For 11 films with (111) faces that contain platinum, the table gives the density of states near the Fermi level and maximum atomic spin moment as obtained from PBEsol calculations carried out with VASP 6.6.1.

\begin{tabular}{lrrrr}
\hline
crystal & crystal structure & film & DOS within 0.2 eV of the Fermi level (states/eV per atom) & max. spin moment of an atom (μB) \\
\hline
Zn2Co3Pt15(111) & – & 11 Å, Zn at the surface & 1.29 & 1.966 \\
Ti2Co3Pt15(111) & – & 11 Å, Ti at the surface & 1.45 & 2.001 \\
CoPt3(111) & – & 11 Å, Co at the surface & 1.47 & 2.002 \\
Fe3Ni2Pt3(111) & – & 8 Å, Pt at the surface & 0.84 & 2.713 \\
Fe6NiPt(111) & – & 8 Å, Ni at the surface & 1.26 & 2.780 \\
Fe3Pt(111) & – & 11 Å, Fe at the surface & 1.24 & 2.801 \\
Fe2Ni3Pt3(111) & – & 8 Å, Pt at the surface & 0.82 & 2.916 \\
FePt3(111) & Cu3Au type & 4.5 Å & 1.18 & 3.229 \\
Mn6Fe9Pt5(111) & – & 11 Å, Mn at the surface & 1.24 & 3.339 \\
MnPt6Mo(111) & – & 9 Å, Mo at the surface & 0.79 & 3.847 \\
GdScPt6(111) & – & 9 Å, Sc at the surface & 0.97 & 6.777 \\
\hline
\end{tabular}

Of the crystals listed, CoPt3(111) has the highest density of states near the Fermi level, 1.47 states/eV per atom, and MnPt6Mo(111) the lowest, 0.79 states/eV per atom. As a rule, though not always, a crystal with a higher density of states near the Fermi level has a smaller maximum atomic spin moment. Mn6Fe9Pt5(111) and Fe3Ni2Pt3(111) go against this trend. Mn6Fe9Pt5(111) has the higher density of states near the Fermi level of the two (1.24 states/eV per atom against 0.84 states/eV per atom), yet its maximum atomic spin moment, 3.339 μB, is larger than that of Fe3Ni2Pt3(111), 2.713 μB. Among the entries, 3 crystals contain cobalt. Their density of states near the Fermi level averages 1.40 states/eV per atom, while the others average 1.04 states/eV per atom.